## Single layers and their effective electron mass and band gap

The following table holds calculated effective electron mass and band gap for 11 single layers. GPAW 26.7.0 with local orbitals was used with PBEsol for all of them. The atomic positions and cells had already been relaxed with r2SCAN.

```
crystal      electron mass (mₑ)  band gap (eV)
Bi2Te3                    0.108          1.039
BiSb3Te3Se3               0.107          0.534
Bi2Se3                    0.135          1.104
Mg2IBr3                   0.374          3.487
InBi2SbTe6                0.353          0.642
ScGeBiSe4                 0.230          1.006
ScGeBiS4                  0.330          1.216
BiAs3Te3Se3               0.102          0.488
Sc3BiTe3Se3               0.947          1.095
Mg2Br3Cl                  0.517          3.533
Bi2S3                     0.235          1.449
```

As a rule, a larger band gap goes with a larger effective electron mass in this table. Compare Bi2Se3 with InBi2SbTe6. Bi2Se3 has a band gap of 1.104 eV, InBi2SbTe6 one of 0.642 eV. Still, Bi2Se3 has a smaller effective electron mass, with 0.135 mₑ against 0.353 mₑ. Sc3BiTe3Se3 has the largest effective electron mass, with 0.947 mₑ. BiAs3Te3Se3 has the smallest, with 0.102 mₑ.